Defect formation energy and gap between filled and empty levels for a set of point defects in crystals that contain tin

For 11 point defects in crystals that contain tin, the defect formation energy and gap between filled and empty levels given here were calculated with PBEsol, using GPAW 26.7.0.

\begin{tabular}{lrrrr}
\hline
crystal & crystal structure & defect & defect formation energy (eV) & gap between filled and empty levels (eV) \\
\hline
Si14GeSn & P-42m & Sn interstitial, cell of 33 atoms & 3.47 & 0.00 \\
Si3Ge4Sn3 & R3m & Ge-on-Sn antisite (next to 1 Ge and 3 Si), cell of 30 atoms & -0.15 & 0.00 \\
Si12Ge3Sn & Cm & Cu interstitial, cell of 33 atoms & 1.24 & 0.00 \\
SiGe6Sn5 & P3m1 & Sn vacancy (site 1 of 5), cell of 35 atoms & 2.20 & 0.00 \\
SrSn2As2 & R-3m & As vacancy, +1.6\% biaxial strain in the (0001) plane, cell of 34 atoms & 2.00 & 0.00 \\
SiSn & P3m1 & Si interstitial, cell of 25 atoms & 2.79 & 0.00 \\
SnPb3Se4 & Pm-3m & Pb vacancy, cell of 31 atoms & 2.00 & 0.00 \\
Si6GeSn & P-42m & Sn-on-Ge antisite, cell of 32 atoms & 0.32 & 0.02 \\
Si3Sn & P-4m2 & Sn-on-Si antisite (next to 4 Si), cell of 32 atoms & -0.27 & 0.17 \\
SnSb2Te2S2 & – & S-on-Te antisite (next to 3 Sb), sheet, cell of 28 atoms & -0.23 & 0.31 \\
SnS2 & – & S vacancy, sheet, cell of 35 atoms & 1.16 & 0.66 \\
\hline
\end{tabular}

The defect formation energy ranges from -0.27 eV for the Sn-on-Si antisite in Si3Sn to 3.47 eV for the Sn interstitial in Si14GeSn. For most pairs of crystals in the table, the one with the higher defect formation energy has the smaller gap between filled and empty levels. The tendency does not hold for the S vacancy in SnS2 and the Ge-on-Sn antisite in Si3Ge4Sn3. With a defect formation energy of 1.16 eV, the S vacancy in SnS2 exceeds the Ge-on-Sn antisite in Si3Ge4Sn3 (-0.15 eV) in this respect, but its gap between filled and empty levels of 0.66 eV is larger than that of the Ge-on-Sn antisite in Si3Ge4Sn3, which is 0.00 eV. All defects considered here are neutral. Their energies are given for exchange of atoms with the pure elements.